The band gap, density and volume per atom in the following table are calculated values. They were obtained with LDA in CP2K for 11 crystals that contain tellurium.

```
crystal,structure,band gap (eV),density (g/cm³),volume per atom (Å³)
ScAsTeSe2,R3m,0.3,5.7,23.523
Ca2TeSe,R3m,2.5,3.2,37.215
Hg3Te2Se,I-4m2,0.0,8.1,31.940
Zn4TeSeS2,P3m1,0.2,5.1,21.534
Mg4Te2SeS,Pmm2,1.7,3.4,28.300
As8Te9,R-3m,0.0,6.6,26.037
YSbTeSe,R3m,0.0,6.2,28.023
Ge2SnTe3,P3m1,0.4,6.5,27.663
Ga3Te2Se,C2/m,0.7,5.4,27.669
ZrTeSe,P-6m2,0.0,6.3,26.355
Sc2TeSeS,R3m,0.8,4.6,23.795
```

Crystals with a higher density tend to have a smaller band gap. Not every pair fits. Take Ge2SnTe3 (density 6.5 g/cm³, band gap 0.4 eV) and Zn4TeSeS2 (density 5.1 g/cm³, band gap 0.2 eV): Ge2SnTe3 has the higher density, yet its band gap is larger.